Net spin moment per atom and mean nearest-neighbour distance across films that contain copper, calculated values

The table below lists the net spin moment per atom and mean nearest-neighbour distance of 7 films that contain copper, which I calculated with PBEsol in Quantum ESPRESSO.

| crystal | crystal structure | film | net moment per atom (μB) | mean nearest-neighbour distance (Å) |
|---|---|---|---|---|
| NiCuRu(010) | Imm2 | 9.0 Å | 0.326 | 2.4895 |
| CoCu(001) | P2/m | 22.3 Å | 0.829 | 2.4177 |
| CoCuPt(11-20) | P3m1 | 6.6 Å | 0.753 | 2.4365 |
| MnCuAs(100) | P4/nmm | 8.9 Å | 1.050 | 2.4152 |
| AlCo2Cu3(11-20) | – | 7 Å, Al at the surface | 0.432 | 2.4123 |
| NiCu(11-20) | R-3m | 7.4 Å | 0.213 | 2.3975 |
| CoCu2(311) | fluorite | 8.2 Å | 0.583 | 2.3763 |

NiCuRu(010) has the largest mean nearest-neighbour distance in the table, at 2.4895 Å, and CoCu2(311) the smallest mean nearest-neighbour distance, at 2.3763 Å. Mean nearest-neighbour distance and net spin moment per atom do not appear to be related in any obvious way here. A close match in mean nearest-neighbour distance does not mean a close match in net spin moment per atom. MnCuAs(100) (2.4152 Å) and AlCo2Cu3(11-20) (2.4123 Å) show this, with net spin moments per atom of 1.050 μB and 0.432 μB.